For 10 crystals that contain sulfur, we collect here the density, electronic permittivity and volume per atom as calculated with PBEsol using Quantum ESPRESSO.

```
crystal,structure,density (g/cm³),electronic relative permittivity,volume per atom (Å³)
K7LiS4,P-43m,1.85,3.3,30.6
SiS2,I-42d,2.35,5.5,21.7
Mg2SO,P4/mmm,2.91,4.6,13.8
CsKS,half-Heusler,2.95,3.4,38.2
Li8Te3S,Pm-3m,3.19,4.9,20.4
BaSr3S4,Pm-3m,3.91,4.9,28.1
BaS,NiAs type,4.39,5.0,32.0
Sr2TeS,P4/mmm,4.40,5.6,31.6
Zn3SeS2,P3m1,4.65,6.6,20.2
InS,Pnnm,5.30,10.5,23.0
```

The electronic permittivity spans from 3.3 for K7LiS4 up to 10.5 for InS. Looking down the table, the crystals with a higher density mostly show a higher electronic permittivity as well. Still, there are departures from the trend, such as Li8Te3S and SiS2. Here Li8Te3S has the higher density, at 3.19 g/cm³ against 2.35 g/cm³, while its electronic permittivity is lower, at 4.9 against 5.5.